Densities of crystals of two elements

We ran revTPSS calculations in VASP 6.6.1 on 19 crystals of two elements, and what you see in the table are the resulting densities. The mean atomic mass column is just worked out from the formula of each crystal.

```
crystal               mean atomic mass (u)  density (g/cm³)
Mg2Si (antifluorite)                  25.6             2.00
TiAl12 (Im-3)                         28.6             2.83
YB6 (Pm-3m)                           22.0             3.75
BaSi2 (P4_132)                        64.5             4.28
CrB4 (Pnnm)                           19.0             4.38
GeO2 (I4_1/amd)                       34.9             5.34
Ag3P (ReO3 type)                      88.6             5.50
LaN (rock salt)                       76.5             6.85
CdSe (NiAs type)                      95.7             6.86
YSb2 (P6/mmm)                        110.8             6.99
RuO2 (rutile)                         44.4             7.01
AlRh (CsCl type)                      64.9             8.18
LaCu5 (P6/mmm)                        76.1             8.37
ZnPt (NiAs type)                     130.2            13.43
ZrOs (CsCl type)                     140.7            13.57
Hf2Au (I4/mmm)                       184.7            15.48
GaPt3 (Cu3Au type)                   163.7            18.50
InPt7 (Fm-3m)                        185.0            19.89
PtIr (CsCl type)                     193.7            21.67
```

Now compare density with mean atomic mass: crystals with a higher density mostly have a higher mean atomic mass too. Against the trend, RuO2 has a higher density than Ag3P, 7.01 g/cm³ against 5.50 g/cm³, and a mean atomic mass that is lower, 44.4 u against 88.6 u. Here the extra room wins. Ag3P has a volume per atom of 26.8 Å³ against 10.5 Å³ for RuO2, and that is why it ends up less dense despite its heavier atoms. Take the 4 crystals that contain platinum. Their mean density is 18.37 g/cm³. For the remaining crystals it's 6.76 g/cm³.